## Crystals of space group Cm: computed mean nearest-neighbour distance, formation energy and effective electron mass

Listed are 9 crystals of space group Cm with their mean nearest-neighbour distance, formation energy and effective electron mass, all calculated with r2SCAN as implemented in VASP.

\begin{tabular}{lrrr}
\hline
crystal & mean nearest-neighbour distance (Å) & formation energy (eV/atom) & electron mass (mₑ) \\
\hline
La2SiGeO7 & 1.8109 & -3.14 & 0.54 \\
BaMgBr2F2 & 2.3176 & -3.10 & 0.91 \\
Mg4TeSe2S & 2.5407 & -1.39 & 0.23 \\
Al3InS6 & 2.2963 & -1.10 & 0.56 \\
Mg3Zn4Cd2Se9 & 2.4987 & -1.02 & 0.14 \\
In4BrCl3 & 2.8639 & -0.93 & 0.29 \\
Cd4TeSe3 & 2.6758 & -0.69 & 0.09 \\
Al2GaCd3As3Se3 & 2.4883 & -0.64 & 0.10 \\
Ga2PN & 2.0644 & -0.41 & 0.14 \\
\hline
\end{tabular}

Where the formation energy is higher, the effective electron mass is mostly smaller. The tendency does not hold for Ga2PN and Cd4TeSe3. With a higher formation energy (-0.41 eV/atom against -0.69 eV/atom), Ga2PN still has a larger effective electron mass (0.14 mₑ against 0.09 mₑ). With formation energies of -3.14 eV/atom and -3.10 eV/atom, La2SiGeO7 and BaMgBr2F2 are almost alike in formation energy, yet their effective electron masses differ clearly: 0.54 mₑ against 0.91 mₑ.

Not every crystal listed here has necessarily been made. Some are known only from calculations, which cannot show whether synthesis is possible.